Calculated values of minimum direct gap and effective electron mass for crystals with the half-Heusler structure

The table lists 9 crystals with the half-Heusler structure together with their minimum direct gap and effective electron mass, calculated with LDA in PySCF 2.15.1. The structures used here are those obtained earlier by relaxation with r2SCAN.

| crystal | minimum direct gap (eV) | electron mass (mₑ) |
|---|---|---|
| TaIrGe | 1.769 | 0.3 |
| TiPdGe | 1.477 | 1.2 |
| HfPdGe | 1.459 | 0.6 |
| ZrSO | 1.435 | 0.4 |
| ZrPdGe | 1.210 | 0.7 |
| HfRhP | 0.806 | 0.3 |
| NbTlPt | 0.724 | 0.2 |
| NbInPt | 0.559 | 0.1 |
| NbGaPt | 0.556 | 0.1 |

- The minimum direct gap and the effective electron mass tend to rise together across the table.
- Of TaIrGe and ZrPdGe, it is TaIrGe that has the larger minimum direct gap (1.769 eV, against 1.210 eV for ZrPdGe). Its effective electron mass, however, is smaller: 0.3 mₑ against 0.7 mₑ.
- The mean effective electron mass is 0.8 mₑ over the 3 crystals that contain palladium and 0.2 mₑ over the remaining ones.
- For TiPdGe 1.2 mₑ, ZrPdGe 0.7 mₑ, HfPdGe 0.6 mₑ, in which one element moves down its group, each step brings a decrease in effective electron mass.
- Although the minimum direct gap of TiPdGe (1.477 eV) is close to that of HfPdGe (1.459 eV), their effective electron mass differs markedly: 1.2 mₑ against 0.6 mₑ.